## Results for crystals of space group P2: band gaps

Below, the band gaps are listed for 6 crystals of space group P2. These values were obtained from calculations with LDA in GPAW 26.7.0. All structures used here had first been relaxed with PBE+D3(BJ). The column with the mean atomic mass is given by the formula alone and is not a calculated result.

| crystal | mean atomic mass (u) | band gap (eV) |
|---|---|---|
| HfTiF8 | 38 | 4.652 |
| ZrTiCl8 | 42 | 2.369 |
| HfTiCl8 | 51 | 2.279 |
| HfTiBr8 | 87 | 1.664 |
| ZrHfBr8 | 91 | 2.673 |
| HfTiI8 | 124 | 0.937 |

The band gap is largest for HfTiF8 (4.652 eV) and smallest for HfTiI8 (0.937 eV). Where the band gap is larger, the mean atomic mass is mostly lower. This does not hold for ZrHfBr8 and HfTiCl8. The band gap of ZrHfBr8 is larger (2.673 eV against 2.279 eV), but its mean atomic mass is higher, at 91 u against 51 u. When one element is exchanged for heavier members of the same group, as in HfTiF8 4.652 eV, HfTiCl8 2.279 eV, HfTiBr8 1.664 eV, HfTiI8 0.937 eV, the band gap falls at each step.